### Ionisation energy and layer spacing of sheets that contain selenium

We calculate the ionisation energy and layer spacing of 9 sheets that contain selenium with r2SCAN+D3(BJ)-ATM in the unnamed code, and the following table reports the results.

```json
[
  {"crystal": "Y2Te2Se", "form": "turned 180°, Te over Te", "ionisation energy (eV)": 6.2, "layer spacing (Å)": 10.91},
  {"crystal": "InSe", "form": "3 layers", "ionisation energy (eV)": 5.8, "layer spacing (Å)": 8.51},
  {"crystal": "GaSe", "form": "3 layers", "ionisation energy (eV)": 5.6, "layer spacing (Å)": 8.10},
  {"crystal": "MoTeSe", "form": "3 layers", "ionisation energy (eV)": 5.1, "layer spacing (Å)": 7.03},
  {"crystal": "WMoSe4", "form": "3 layers", "ionisation energy (eV)": 5.2, "layer spacing (Å)": 6.60},
  {"crystal": "WSeS", "form": "2 layers", "ionisation energy (eV)": 5.3, "layer spacing (Å)": 6.54},
  {"crystal": "W2SeS3", "form": "2 layers", "ionisation energy (eV)": 5.7, "layer spacing (Å)": 6.50},
  {"crystal": "MoSeS", "form": "3 layers", "ionisation energy (eV)": 5.4, "layer spacing (Å)": 6.48},
  {"crystal": "ZrHf2Se6", "form": "4 layers", "ionisation energy (eV)": 5.9, "layer spacing (Å)": 6.24}
]
```

Across the table, the layer spacing and the ionisation energy vary without a recognizable pattern. For the 3 crystals that contain sulfur, the layer spacing averages 6.51 Å. The remaining crystals average 7.90 Å. For the layer spacing, Y2Te2Se marks the upper end of the table at 10.91 Å, and ZrHf2Se6 marks the lower end at 6.24 Å.